The table below lists the maximum zone-centre phonon frequency without LO shift, formation energy and volume per atom of 13 crystals that contain oxygen, calculated with MACE-MPA-0 in MACE 0.3.16.

| crystal | max. phonon at Γ, no LO shift (cm⁻¹) | formation energy (eV/atom) | volume per atom (Å³) |
|---|---|---|---|
| CsLiTa2O6 (R3m) | 845 | -2.64 | 13.764 |
| BaNaZrNbO6 (F-43m) | 816 | -2.96 | 14.242 |
| SrMgTi2O6 (I4mm) | 799 | -3.09 | 13.799 |
| LaSb3O8 (Cm) | 777 | -1.99 | 13.796 |
| Sr2Ga2HgO6 (R-3m) | 706 | -1.82 | 17.156 |
| Zr2Pb3O7 (I4/mmm) | 695 | -2.30 | 15.652 |
| CaAlInO4 (R3m) | 682 | -2.53 | 13.014 |
| ZrHf2NbO8 (Pmm2) | 672 | -3.34 | 11.295 |
| LuAuO2 (P6_3/mmc) | 663 | -2.44 | 15.774 |
| GaBiO3 (R-3c) | 631 | -1.61 | 12.068 |
| Ca2Zn5O7 (R3m) | 540 | -1.88 | 13.978 |
| Y4MgP4O (P-43m) | 484 | -1.43 | 21.671 |
| ZnCdO2 (P4/mmm) | 452 | -1.20 | 12.057 |

The maximum zone-centre phonon frequency without LO shift ranges from 452 cm⁻¹ for ZnCdO2 to 845 cm⁻¹ for CsLiTa2O6. Where the maximum zone-centre phonon frequency without LO shift is higher, the formation energy is in most cases lower. For LaSb3O8 and ZrHf2NbO8, the tendency is reversed. Although LaSb3O8 has the higher maximum zone-centre phonon frequency without LO shift (777 cm⁻¹ against 672 cm⁻¹), its formation energy of -1.99 eV/atom is higher than that of ZrHf2NbO8, -3.34 eV/atom. A close match in maximum zone-centre phonon frequency without LO shift does not mean a close match in formation energy: ZrHf2NbO8 and LuAuO2 have 672 cm⁻¹ and 663 cm⁻¹, but -3.34 eV/atom and -2.44 eV/atom.

A calculated result does not mean that a crystal can be made. Some entries here exist only on paper.